### Computed mean nearest-neighbour distance, elastic constant C13 and elastic constant C33 for crystals that contain tin

Calculations with PET-OMAD-S in UPET gave the mean nearest-neighbour distance, elastic constant C13 and elastic constant C33 listed here for 17 crystals that contain tin.

| crystal | structure | mean nearest-neighbour distance (Å) | C13 (GPa) | C33 (GPa) |
|---|---|---|---|---|
| V6GeSn | P-6m2 | 2.591 | 104 | 310 |
| Si5Ge2SnC4 | P3m1 | 1.981 | 86 | 280 |
| CuPtSn2 | P-3m1 | 2.652 | 72 | 188 |
| CuAgAuSn | P3m1 | 2.590 | 78 | 152 |
| GeSn4C5 | R3m | 1.970 | 26 | 142 |
| ZnSnAsN | R3m | 2.160 | 64 | 133 |
| ZnSn2S3 | P-3m1 | 2.704 | 54 | 123 |
| SiSn3S8 | R-3m | 2.433 | 25 | 108 |
| GeSn4Te5 | I4 | 2.991 | -1 | 103 |
| Ga4SiSn3 | I-42m | 2.655 | 36 | 98 |
| Mg4SnTe4Se | R3m | 2.917 | 32 | 84 |
| Cd4SnTe4Se | R3m | 2.961 | 40 | 70 |
| Na2BeSnSe4 | I-42m | 2.432 | 25 | 70 |
| Ge4SnPb3 | I-42m | 2.691 | 37 | 56 |
| SnPb3 | P3m1 | 2.939 | 21 | 55 |
| NaSnP | P6_3mc | 2.713 | 16 | 42 |
| GeSnS4 | I-4 | 2.258 | 18 | 31 |

As a tendency, crystals with a higher elastic constant C33 also showed a higher elastic constant C13. One exception was GeSn4Te5: its elastic constant C33 was higher than that of Ge4SnPb3 (103 GPa against 56 GPa), yet its elastic constant C13 was lower (-1 GPa against 37 GPa). At the top of the range in elastic constant C33 stood V6GeSn with 310 GPa, and at the bottom GeSnS4 with 31 GPa.